**Results for crystals of three elements, formation energies**

For 8 crystals of three elements I computed the formation energies with PBEsol in VASP, and the results are collected in the table below. The mean atomic mass is included for reference and follows from the formula, not from any calculation.

| crystal | mean atomic mass (u) | formation energy (eV/atom) |
|---|---|---|
| TaNb5P6 (Amm2) | 69.3 | -1.080 |
| Li7AgO4 (R-3m) | 18.4 | -1.427 |
| Zr2Ta5C7 (C2/m) | 83.7 | -0.771 |
| Sn5Te4Se (I4/mmm) | 118.3 | -0.309 |
| SrHCl (P6_3/mmc) | 41.4 | -1.561 |
| NiIrGe (Pmn2_1) | 107.8 | -0.239 |
| Ti5VO10 (Amm2) | 28.1 | -2.957 |
| CoPdSi4 (R-3m) | 46.3 | -0.452 |

Looking at the formation energy, the extremes are NiIrGe at -0.239 eV/atom and Ti5VO10 at -2.957 eV/atom. On the whole, a higher formation energy goes along with a higher mean atomic mass in this set. This does not hold for Li7AgO4 and SrHCl: the formation energy of Li7AgO4 is higher (-1.427 eV/atom compared with -1.561 eV/atom), but its mean atomic mass is lower, 18.4 u against 41.4 u.